### Films that contain tin: surface energy, mean nearest-neighbour distance and ionisation energy

We report calculated surface energy, mean nearest-neighbour distance and ionisation energy for 21 films that contain tin. Calculations used PBEsol in VASP 6.6.1.

| crystal | crystal structure | film | surface energy (J/m²) | mean nearest-neighbour distance (Å) | ionisation energy (eV) |
|---|---|---|---|---|---|
| HfSnO4(110) | I4_1md | 4.8 Å | 1.34 | 1.971 | 7.8 |
| GeSnO4(010) | Cmmm | 6.6 Å | 0.98 | 1.925 | 7.7 |
| MgSnO3(001) | C2/m | 6.0 Å | 0.90 | 1.978 | 6.9 |
| Cs2SnCl6(111) | Fm-3m | 11.9 Å | 0.07 | 2.706 | 6.8 |
| Mg2Sn3O8(100) | C2/m | 9.9 Å | 0.54 | 2.001 | 6.5 |
| ZrSnS4(110) | Imma | 10.3 Å | 0.38 | 2.449 | 6.2 |
| TiSnS4(110) | Imma | 7.5 Å | 0.36 | 2.382 | 6.1 |
| ZnSn2O5(001) | Cmcm | 5.1 Å | 1.88 | 1.967 | 6.1 |
| SnSO(001) | P2_13 | 5.7 Å | 0.38 | 2.166 | 6.0 |
| HgSnN2(11-20) | R3m | 3.6 Å | 0.71 | 1.991 | 5.4 |
| Ag3SnP7(010) | P2_1/m | 11.0 Å | 0.98 | 2.272 | 5.1 |
| CdSnTe2(11-20) | R-3m | 4.4 Å | 0.21 | 2.819 | 4.9 |
| SnPb4Se3S2(11-20) | R-3m | 4.2 Å | 0.26 | 2.719 | 4.6 |
| SnGeSiC(11-20) | P3m1 | 7.4 Å | 0.92 | 2.046 | 4.6 |
| Sn4PbSe5(100) | I4/mmm | 8.5 Å | 0.33 | 2.788 | 4.5 |
| Sn2PbTe2Se(11-20) | P3m1 | 6.6 Å | 0.44 | 2.822 | 4.4 |
| SnPb2Te2Se(10-10) | P-3m1 | 11.5 Å | 0.44 | 2.976 | 4.4 |
| SrSnO2(010) | P2_1/m | 6.6 Å | 0.55 | 2.134 | 4.0 |
| BaSnS2(010) | P2_1/c | 6.0 Å | 0.23 | 2.671 | 3.9 |
| Sc2Ni2SnTe(11-20) | R3m | 8.6 Å | 1.48 | 2.523 | 3.9 |
| RbSn3(0001) | P6_3/mmc | 10.7 Å | 0.28 | 3.209 | 3.6 |

HfSnO4(110) has the highest ionisation energy in the table (7.8 eV), and RbSn3(0001) has the lowest ionisation energy (3.6 eV). Crystals with a higher ionisation energy tend to have a smaller mean nearest-neighbour distance. Cs2SnCl6(111) deviates from this trend: its ionisation energy (6.8 eV) exceeds that of SnGeSiC(11-20) (4.6 eV), yet its mean nearest-neighbour distance (2.706 Å) is larger than that of SnGeSiC(11-20) (2.046 Å). A second exception is CdSnTe2(11-20) against SrSnO2(010): the ionisation energy of CdSnTe2(11-20) is higher (4.9 eV against 4.0 eV), yet its mean nearest-neighbour distance is larger (2.819 Å against 2.134 Å). For the subset of 7 crystals that contain oxygen, the mean ionisation energy is 6.4 eV. For the remaining crystals it is 4.9 eV. For MgSnO3(001) and Cs2SnCl6(111), ionisation energy agrees closely (6.9 eV against 6.8 eV), but mean nearest-neighbour distance does not (1.978 Å against 2.706 Å).